This table gives calculated formation energy, density and volume per atom for 12 crystals of space group P2/m. The calculations used PBEsol and were run in the unnamed code. Unlike the other columns, the mean atomic mass needs no calculation. The formula gives it.

| crystal | formation energy (eV/atom) | density (g/cm³) | mean atomic mass (u) | volume per atom (Å³) |
|---|---|---|---|---|
| Sc4Al3InN8 | -1.374 | 4.881 | 30.5 | 10.4 |
| TiRu3O8 | -1.571 | 6.409 | 39.9 | 10.3 |
| NaScZn4As4 | -0.458 | 5.475 | 62.9 | 19.1 |
| LiVI2F | -1.296 | 4.685 | 66.1 | 23.4 |
| HfTaW2O8 | -2.385 | 10.212 | 71.3 | 11.6 |
| VCuHI2 | 0.049 | 5.976 | 73.9 | 20.5 |
| NbMoAs4 | -0.444 | 7.894 | 81.4 | 17.1 |
| InAgPBr | -0.186 | 6.369 | 83.4 | 21.7 |
| In4Ni7Au | -0.095 | 10.659 | 88.9 | 13.9 |
| CuAuPd | -0.057 | 14.041 | 122.3 | 14.5 |
| Ta2Pd5Ir5 | -0.267 | 17.536 | 154.6 | 14.6 |
| ZrTaW2 | 0.096 | 15.427 | 160.0 | 17.2 |

Of all entries, Ta2Pd5Ir5 has the highest density (17.536 g/cm³) and LiVI2F the lowest density (4.685 g/cm³). Ordering the crystals by rising density puts them roughly in order of rising mean atomic mass too. HfTaW2O8 and InAgPBr go against this. HfTaW2O8 has the higher density (10.212 g/cm³ against 6.369 g/cm³), yet its mean atomic mass is lower (71.3 u against 83.4 u). Why is InAgPBr less dense than HfTaW2O8 when its atoms are heavier? Each atom in InAgPBr occupies 21.7 Å³, against 11.6 Å³ in HfTaW2O8, and that outweighs the extra mass. The mean density is 14.392 g/cm³ among the 3 crystals that contain tantalum and 7.377 g/cm³ among the others.